### Density, volume per atom and formation energy for a set of crystals that contain gallium

The following table collects calculated values of the density, volume per atom and formation energy for 11 crystals that contain gallium. Each value was obtained with PBEsol, as implemented in VASP.

\begin{tabular}{lrrrr}
\hline
crystal & structure & density (g/cm³) & volume per atom (Å³) & formation energy (eV/atom) \\
\hline
GaPt7 & Fm-3m & 20.01 & 14.9 & -0.2243 \\
Th2GaH4 & I4/mcm & 9.91 & 12.9 & -0.5929 \\
Nb3Ga & Cu3Au type & 8.66 & 16.7 & -0.1521 \\
YGaIn4N6 & P3 & 6.46 & 15.0 & -0.3806 \\
Ga3InN4 & Amm2 & 6.38 & 12.4 & -0.4168 \\
Ga2TeS & Ima2 & 5.31 & 23.4 & -0.3165 \\
LaSc6GaN8 & C2/m & 5.13 & 11.9 & -1.6350 \\
Sc2GaCu3O6 & C2/m & 5.11 & 12.1 & -2.0658 \\
GaInS3 & R3c & 4.70 & 19.9 & -0.5553 \\
Al2GaSb3 & Imm2 & 4.65 & 29.1 & -0.1103 \\
Sr4Al3GaSi4H4 & P3m1 & 3.49 & 18.3 & -0.4690 \\
\hline
\end{tabular}

The volume per atom ranges from 11.9 Å³ for LaSc6GaN8 to 29.1 Å³ for Al2GaSb3. A higher formation energy usually goes together with a larger volume per atom in this table. The tendency does not hold for GaPt7 and GaInS3: GaPt7 has the higher formation energy, −0.2243 eV/atom against −0.5553 eV/atom, but a smaller volume per atom, 14.9 Å³ against 19.9 Å³. The 3 crystals that contain nitrogen have a mean volume per atom of 13.1 Å³. For the others, the mean is 18.4 Å³.